The following table holds calculated values. It gives the volume per atom, effective electron mass and minimum direct gap for 12 crystals of two elements. The calculations used PBEsol in CP2K 2026.2.

```
crystal     structure  volume per atom (Å³)  electron mass (mₑ)  minimum direct gap (eV)
Si3N4           I-43d                  9.70               0.572                      4.1
HfO2         P4_2/nmc                 10.70               0.749                      4.8
Ga2O3            C2/m                 10.74               0.222                      2.0
SiO2             Pnma                 11.63               0.972                      5.9
In2O3           P-3m1                 12.56               0.102                      0.5
CaO         rock salt                 13.73               0.549                      4.1
TiO2           P3_221                 19.80               1.136                      3.5
BaO         rock salt                 21.58               0.433                      1.9
SnO2           P6_222                 23.18               0.365                      1.7
InP       zinc blende                 25.79               0.038                      0.5
TlF       zinc blende                 27.42               0.522                      2.9
K2S      antifluorite                 33.22               0.351                      2.5
```

Where the effective electron mass is larger, the minimum direct gap is usually larger too. Compare TiO2 with HfO2. The effective electron mass is larger for TiO2 (1.136 mₑ against 0.749 mₑ). The minimum direct gap is smaller for TiO2 (3.5 eV against 4.8 eV). This runs against the tendency. The comparison of BaO with K2S also runs against the tendency. The effective electron mass is 0.433 mₑ for BaO and 0.351 mₑ for K2S, so it is larger for BaO. The minimum direct gap is 1.9 eV for BaO and 2.5 eV for K2S, so it is smaller for BaO.